We report the maximum zone-centre phonon frequency without LO shift, Poisson's ratio and Debye temperature of 17 crystals of space group Cm that contain nitrogen, calculated at the PBEsol level with VASP 6.6.1.

| crystal | max. phonon at Γ, no LO shift (cm⁻¹) | Poisson's ratio | elastic Debye temperature (K) |
|---|---|---|---|
| In4N3Cl3 | 734.24 | 0.3590 | 193.9 |
| AlGaIn4N6 | 661.37 | 0.3011 | 459.8 |
| InAlN2 | 698.55 | 0.2940 | 536.6 |
| Al4As2PN | 593.79 | 0.2936 | 437.6 |
| Al2GaSb2N | 633.90 | 0.2904 | 321.8 |
| Al4PN3 | 641.75 | 0.2820 | 725.0 |
| AlGaInN3 | 701.70 | 0.2814 | 565.6 |
| Al2GaP2N | 629.80 | 0.2692 | 549.5 |
| Al2GaPN2 | 673.06 | 0.2646 | 639.9 |
| AlGa2P2N | 661.01 | 0.2611 | 499.9 |
| ScAlIn2N4 | 623.42 | 0.2546 | 619.1 |
| Y2ScInN4 | 585.09 | 0.2511 | 574.1 |
| AlBN2 | 1127.85 | 0.2397 | 1151.9 |
| AlGaB2N4 | 1016.17 | 0.2388 | 1000.6 |
| Sc2AlInN4 | 645.31 | 0.2360 | 734.2 |
| YSc2AlN4 | 642.78 | 0.2280 | 741.7 |
| YSc4InN6 | 637.02 | 0.2262 | 710.3 |

For the crystals listed, knowledge of the Debye temperature gives little indication of the maximum zone-centre phonon frequency without LO shift. AlBN2 shows the highest maximum zone-centre phonon frequency without LO shift of the set (1127.85 cm⁻¹). At the other end lies Y2ScInN4, with 585.09 cm⁻¹.